## Computed basal-plane lattice thermal conductivity at 300 K, mean nearest-neighbour distance, minimum optical phonon frequency and minimum direct gap of selected crystals that contain magnesium

The table below gives the basal-plane lattice thermal conductivity at 300 K, mean nearest-neighbour distance, minimum optical phonon frequency and minimum direct gap of 8 crystals that contain magnesium, all calculated with PBEsol in VASP.

| crystal | structure | basal-plane lattice thermal conductivity at 300 K (W/(m K)) | mean nearest-neighbour distance (Å) | min. optical phonon at Γ (cm⁻¹) | minimum direct gap (eV) |
|---|---|---|---|---|---|
| KMgAs | P4/nmm | 4.9 | 2.956 | 99.39 | 1.244 |
| SrMg2Bi2 | P-3m1 | 4.2 | 3.025 | 55.13 | 0.512 |
| MgZn3O4 | P-4m2 | 34.6 | 1.972 | 99.72 | 1.136 |
| MgSnB2O6 | R-3 | 16.0 | 1.524 | 206.78 | 3.901 |
| MgIn2Se4 | I-42m | 5.1 | 2.591 | 62.53 | 0.961 |
| MgSe | NiAs type | 4.3 | 2.728 | 125.80 | 2.365 |
| MgZnO2 | P6_3mc | 41.9 | 1.972 | 78.14 | 1.624 |
| MgTe | NiAs type | 2.6 | 2.954 | 94.09 | 1.950 |

- No crystal in the table exceeds the minimum optical phonon frequency of MgSnB2O6, which is 206.78 cm⁻¹, and none falls below that of SrMg2Bi2, which is 55.13 cm⁻¹.
- On the whole, the minimum optical phonon frequency is higher where the minimum direct gap is larger.
- The tendency does not hold for MgZnO2 and MgZn3O4. With a minimum direct gap of 1.624 eV, MgZnO2 exceeds MgZn3O4 (1.136 eV), while its minimum optical phonon frequency of 78.14 cm⁻¹ is lower than the 99.72 cm⁻¹ of MgZn3O4.
- Splitting the table gives a mean minimum optical phonon frequency of 128.21 cm⁻¹ for the 3 crystals that contain oxygen and of 87.39 cm⁻¹ for all others.